The table below lists the band gap and effective electron mass of 9 crystals that contain tellurium, all calculated with AM05 in VASP. The geometries used here come from an earlier relaxation with PBEsol.

```
crystal	structure	band gap (eV)	electron mass (mₑ)
MgZnCd4Te4Se2	P3m1	0.56	0.080
Zn3Te2Se	C222_1	1.24	0.091
Zn3Te2Se	C222	1.13	0.093
Zn2Cd2TeSe2S	P3	0.95	0.096
MgCd2Te2Se	P3m1	0.65	0.102
Zn5Te3S2	R3m	0.38	0.120
Zn4TeS3	Cm	0.96	0.163
CdPb2Te3	C2	0.66	0.212
LuTlTe2	I4/mcm	0.92	0.259
```

The band gap is largest for Zn3Te2Se (C222_1), at 1.24 eV, and smallest for Zn5Te3S2, at 0.38 eV. In this table the effective electron mass and the band gap show no clear relation to each other.